For 13 crystals of two elements we calculated the volume per atom and width of the top valence band with r2SCAN in the unnamed plane-wave code, and the table collects those values.

```
crystal,structure,volume per atom (Å³),top valence band width (eV)
ZnTe,zinc blende,28.6,2.63
InP,wurtzite,25.7,2.40
CdS,wurtzite,25.4,1.66
BaS3,P-42_1m,25.2,0.80
Li2S,Pn-3m,23.8,0.38
SiGe,wurtzite,21.3,3.59
GeO2,P3_121,13.6,0.23
FeS2,Pnnm,13.5,0.90
SnO2,rutile,12.1,1.26
GaN,zinc blende,11.4,3.72
HfO2,fluorite,10.8,1.90
Ga2O3,C2/m,10.5,0.69
SiO2,rutile,7.8,2.71
```

If you try to match volume per atom against width of the top valence band, nothing systematic comes out here. For width of the top valence band, the two ends are GaN at 3.72 eV and GeO2 at 0.23 eV. Averaged over the 4 crystals that contain sulfur, the width of the top valence band is 0.94 eV, while the others come to 2.13 eV. If you look at InP and BaS3, the volume per atom is close, 25.7 Å³ versus 25.2 Å³, but the width of the top valence band is 2.40 eV versus 0.80 eV, which is a clear difference.